Shear modulus, density and transverse speed of sound across crystals that contain arsenic

What we had here were 18 crystals that contain arsenic, and for each of them we calculated the shear modulus, density and transverse speed of sound with MACE-MPA-0, using MACE.

\begin{tabular}{lrrr}
\hline
crystal & shear modulus (GPa) & density (g/cm³) & transverse speed of sound (km/s) \\
\hline
RbMg4As2P (P4/mmm) & 14.4 & 2.96 & 2.21 \\
CsAsH2O4 (P2\_1) & 6.3 & 3.33 & 1.37 \\
Al4Sb3As3P4 (R3m) & 16.4 & 3.77 & 2.09 \\
Mg2Ge2As3P (C2) & 20.8 & 3.78 & 2.34 \\
MgAs2O6 (C2/m) & 37.1 & 3.85 & 3.10 \\
Al2In2SbAs2P (P1) & 26.5 & 4.52 & 2.42 \\
In5AsP4 (R3m) & 26.7 & 4.71 & 2.38 \\
Ga2In4SbAs2P3 (Cm) & 25.5 & 4.95 & 2.27 \\
AlGaInSb2As (C2) & 23.5 & 4.95 & 2.18 \\
Al2Ga3InAs3N3 (P31m) & 35.5 & 5.21 & 2.61 \\
GaIn3SbAs3 (Pmm2) & 20.9 & 5.31 & 1.98 \\
Cu6SbAsSe8 (Amm2) & 15.4 & 5.47 & 1.68 \\
In4AsPO10 (P1) & 42.4 & 5.55 & 2.76 \\
Fe6Ni2AsP3 (Pm) & 57.6 & 7.62 & 2.75 \\
TaNbMo2As8 (Pm) & 85.1 & 8.37 & 3.19 \\
Y2Pt2SbAs (R3m) & 32.7 & 9.21 & 1.88 \\
Mo6SiAs (Pm-3) & 73.7 & 9.32 & 2.81 \\
Hf4BiAsP2 (P-6m2) & 72.3 & 10.95 & 2.57 \\
\hline
\end{tabular}

The highest density in the table belonged to Hf4BiAsP2 (10.95 g/cm³), and the lowest density belonged to RbMg4As2P (2.96 g/cm³). As a tendency rather than a strict rule, the crystals with the higher shear moduli also had the higher densities. An exception we marked was MgAs2O6. Its shear modulus of 37.1 GPa was higher than the 15.4 GPa of Cu6SbAsSe8, but its density of 3.85 g/cm³ came out lower than the 5.47 g/cm³ of Cu6SbAsSe8. We saw the same thing again with In5AsP4 and GaIn3SbAs3. Of the two, In5AsP4 had the higher shear modulus (26.7 GPa versus 20.9 GPa), and still it had the lower density, 4.71 g/cm³ versus 5.31 g/cm³. The 3 crystals that contain magnesium had a mean density of 3.53 g/cm³, compared with 6.22 g/cm³ for the others.

The calculations said nothing about whether all of these crystals can be made. A few of them exist only on paper.